Using rev-vdW-DF2 in Quantum ESPRESSO 7.5, we calculated the minimum direct gaps of 13 crystals that contain sulfur, and the results are listed below. Before these calculations, the crystal structures were relaxed with PBE. Mean atomic mass needs no calculation of the crystal. It is fixed by the formula.

```
crystal           mean atomic mass (u)  minimum direct gap (eV)
InAgS2 (I-42d)                      72                     0.21
Ge2TeS (Pm)                         76                     0.41
Pb2TeS (Pm)                        144                     0.60
TiPbS3 (Amm2)                       70                     1.03
Mg4TeSeS2 (P3m1)                    46                     1.26
InPS3 (Immm)                        48                     1.63
AgPS3 (C2/m)                        47                     1.64
KPS3 (C2/m)                         33                     1.80
ZnS (P6_3mc)                        49                     1.86
ZnS (wurtzite)                      49                     1.91
NaPS3 (C2/m)                        30                     2.07
LiPS3 (C2/m)                        27                     2.07
Mg3Se2S (P3m1)                      44                     2.52
```

- A larger minimum direct gap mostly comes with a lower mean atomic mass in this table, though not in every case.
- Exceptions exist. Take ZnS (P6_3mc): its minimum direct gap, 1.86 eV, is larger than that of Mg4TeSeS2, 1.26 eV. Yet its mean atomic mass, 49 u, is higher than that of Mg4TeSeS2, 46 u.
- Likewise, the minimum direct gap of ZnS (wurtzite) (1.91 eV) is larger than that of AgPS3 (1.64 eV), yet the mean atomic mass of ZnS (wurtzite) is higher, at 49 u against 47 u.
- Splitting the table, the 3 entries that contain tellurium come out at a mean minimum direct gap of 0.76 eV, compared with 1.67 eV for the remainder.
- The table spans minimum direct gap values from 0.21 eV for InAgS2 up to 2.52 eV for Mg3Se2S.